Computed mean nearest-neighbour distance and Young's modulus for crystals that contain aluminium

The table below lists the mean nearest-neighbour distance and Young's modulus of 10 crystals that contain aluminium, all calculated with PET-OMat-S in UPET 0.3.1.

| crystal | mean nearest-neighbour distance (Å) | Young's modulus (GPa) |
|---|---|---|
| Al14NiPt (Cmmm) | 2.73 | 85.24 |
| Al2CuAg2 (C2/m) | 2.73 | 64.06 |
| AlGaIn2Sb2As2 (Pm) | 2.61 | 64.04 |
| Al3CoNi (R3m) | 2.51 | 133.72 |
| AlGa5Sb3As2P (Pm) | 2.51 | 83.00 |
| Al2GaAs3 (I-4m2) | 2.48 | 98.68 |
| Al8CoCu2Ru (I4/mmm) | 2.47 | 84.08 |
| Al3Fe2Ni (P-3m1) | 2.46 | 274.26 |
| Al3InB2P6 (Cm) | 2.17 | 136.82 |
| AlB3N4 (Amm2) | 1.61 | 504.09 |

On the whole, crystals with a larger mean nearest-neighbour distance have a lower Young's modulus, though the rule is not strict. The comparison of Al3CoNi with Al8CoCu2Ru goes against the trend. With 2.51 Å to 2.47 Å, Al3CoNi has the larger mean nearest-neighbour distance, but with 133.72 GPa to 84.08 GPa, its Young's modulus is the higher of the two. A further exception comes from Al14NiPt and AlGa5Sb3As2P. The mean nearest-neighbour distance of Al14NiPt is larger, 2.73 Å compared with 2.51 Å, but its Young's modulus of 85.24 GPa is higher than the 83.00 GPa found for AlGa5Sb3As2P.